### Crystals of three elements: volume per atom and density

Calculated volume per atom and density of 14 crystals of three elements. Method PBE, program unnamed. The mean atomic mass is not calculated but taken from the formula.

| crystal | structure | volume per atom (Å³) | mean atomic mass (u) | density (g/cm³) |
|---|---|---|---|---|
| Ag5Au2Pt3 | P1 | 17.02 | 152 | 14.8 |
| SnPb5S6 | P-3m1 | 26.78 | 112 | 7.0 |
| ZrHf2Ge3 | Cmcm | 18.63 | 111 | 9.9 |
| PtSiGe3 | P3_121 | 18.77 | 88 | 7.8 |
| IrSnS3 | P4mm | 22.41 | 81 | 6.0 |
| GaIn2N | R-3m | 30.53 | 78 | 4.3 |
| ZrMo2C2 | P4/mmm | 12.14 | 61 | 8.4 |
| BaTiO3 | Cm | 13.29 | 47 | 5.8 |
| ZrTi3C4 | P4/mmm | 10.98 | 35 | 5.3 |
| SiGe3O8 | P-4 | 16.27 | 31 | 3.2 |
| Be3CdO4 | P6/mmm | 10.54 | 25 | 4.0 |
| Al5GaN6 | P-3m1 | 8.64 | 24 | 4.6 |
| ZnBe2O3 | Cmc2_1 | 8.44 | 22 | 4.3 |
| NaBe6C3 | Cmmm | 15.96 | 11 | 1.2 |

Density is highest for Ag5Au2Pt3 (14.8 g/cm³) and lowest for NaBe6C3 (1.2 g/cm³). Crystals with a higher mean atomic mass mostly have a higher density. Against the trend, GaIn2N has a higher mean atomic mass than ZrTi3C4, 78 u against 35 u, while its density of 4.3 g/cm³ is lower than the 5.3 g/cm³ of ZrTi3C4. GaIn2N has heavier atoms than ZrTi3C4 yet is less dense. The reason is the volume per atom, 30.53 Å³ against 10.98 Å³. Averaged over the 3 crystals that contain beryllium, density is 3.2 g/cm³. The remaining crystals average 7.0 g/cm³.

Volumes from PBE tend to be slightly too large, which makes the densities slightly too low.